Values of band gaps were computed with LDA+SOC in GPAW for 7 crystals that contain germanium. They are listed below. The calculations used crystal structures relaxed with r2SCAN. The column of mean atomic mass is derived from the formula of each crystal rather than calculated.

```
crystal       structure  band gap (eV)  mean atomic mass (u)
Be2Ge      antifluorite          0.000                 30.22
Si7Ge             P-43m          0.270                 33.65
SiGe               P2_1          0.759                 50.36
Ca2Ge      antifluorite          0.516                 50.93
Ge3C               P3m1          0.000                 57.48
TiTaSi3Ge          C222          0.000                 64.28
GeTe                R3m          0.307                100.11
```

Comparing the mean atomic mass with the band gap for these crystals gives no clear relation.